Calculated mean nearest-neighbour distance and band gap of sheets that contain selenium

For this exercise we take 14 sheets that contain selenium and tabulate their mean nearest-neighbour distance and band gap. Every value was calculated with PBE+D3, using CP2K 2026.2.

```
crystal                       form  mean nearest-neighbour distance (Å)  band gap (eV)
GeSe2                 single layer                                2.595            0.0
GaInTeSe                  2 layers                                2.654            0.2
In2Se3                single layer                                2.735            0.5
BiSbTe2Se  turned 180°, Te over Se                                3.040            0.5
SnSe2                     3 layers                                2.756            0.6
In2SeS                    3 layers                                2.610            0.9
Bi2Se3                single layer                                2.924            0.9
GaInSe2                   2 layers                                2.587            0.9
GaSe                      4 layers                                2.475            0.9
Sb4Se5S               single layer                                2.638            1.0
Sb4Se3S3              single layer                                2.590            1.0
Sb4SeS5               single layer                                2.547            1.1
Al2SeS                single layer                                2.392            2.0
Ga2SeS                single layer                                2.421            2.1
```

Looking down the band gap column, the values run from 0.0 eV for GeSe2 up to 2.1 eV for Ga2SeS. As a general tendency, where the band gap is larger, the mean nearest-neighbour distance is smaller. Compare Bi2Se3 with GeSe2: Bi2Se3 has the larger band gap, 0.9 eV as against 0.0 eV, and yet its mean nearest-neighbour distance (2.924 Å) is larger than that of GeSe2 (2.595 Å). If we group together the 6 crystals that contain sulfur, their band gaps average 1.4 eV. The other crystals average 0.6 eV.